## Band gap and surface energy of films with (11-20) faces

This table covers 13 films with (11-20) faces. The columns give band gap and surface energy, calculated with PBE using GPAW 26.7.0.

| crystal | crystal structure | film | band gap (eV) | surface energy (J/m²) |
|---|---|---|---|---|
| CuAgBr2(11-20) | R3m | 4.2 Å | 1.3 | 0.04 |
| MgHg2SeS2(11-20) | P3m1 | 4.3 Å | 2.2 | 0.14 |
| ZnHg2SeS2(11-20) | P3m1 | 10.4 Å | 0.8 | 0.18 |
| KNaCl2(11-20) | R-3m | 4.3 Å | 4.6 | 0.20 |
| Zn2SeS(11-20) | R3m | 3.9 Å | 2.6 | 0.26 |
| BiSb(11-20) | R3m | 6.7 Å | 0.3 | 0.40 |
| InAs(11-20) | wurtzite | 6.6 Å | 1.1 | 0.43 |
| CsLaNF(11-20) | R3m | 7.7 Å | 0.7 | 0.46 |
| Al2SbAs(11-20) | R3m | 10.6 Å | 0.6 | 0.56 |
| Ni2Ru2SiGe(11-20) | P3m1 | 6.2 Å | 0.0 | 1.57 |
| TaAl(11-20) | WC type | 4.4 Å | 0.0 | 1.93 |
| Ir(11-20) | hcp | 5.5 Å | 0.0 | 2.94 |
| WC(11-20) | WC type | 7.3 Å | 0.0 | 3.77 |

WC(11-20) has the highest surface energy in the table, at 3.77 J/m². CuAgBr2(11-20) has the lowest, at 0.04 J/m². Crystals with a larger band gap mostly have a lower surface energy. One exception involves KNaCl2(11-20) and CuAgBr2(11-20). Of the two, KNaCl2(11-20) has the larger band gap, 4.6 eV to 1.3 eV. Its surface energy, at 0.20 J/m², is higher than the 0.04 J/m² of CuAgBr2(11-20).